Electron affinity, ionisation energy and minimum direct gap across a set of sheets that contain selenium

For this exercise we calculated the electron affinity, ionisation energy and minimum direct gap of 7 sheets that contain selenium with r2SCAN, using GPAW, and collected the results in the table. The crystal structures had been relaxed with r2SCAN+D3(BJ) before these calculations.

```
crystal,form,electron affinity (eV),ionisation energy (eV),minimum direct gap (eV)
SnSe2,"parallel, Se over Se",5.3,6.3,1.38
Sn2Se3S,2 layers,5.2,6.3,1.20
Bi2Se3,3 layers,5.0,5.8,0.72
HfSe2,single layer,4.9,5.9,1.80
Hf2TeSeS2,2 layers,4.9,5.2,0.38
NbSeSBr2,single layer,4.3,5.8,1.50
AlSe,4 layers,3.9,5.6,2.78
```

In most cases, the crystal with the larger electron affinity also has the higher ionisation energy. The tendency does not hold for Bi2Se3 and HfSe2. The electron affinity of Bi2Se3 is larger, 5.0 eV against 4.9 eV, but its ionisation energy, 5.8 eV, is lower than that of HfSe2, 5.9 eV.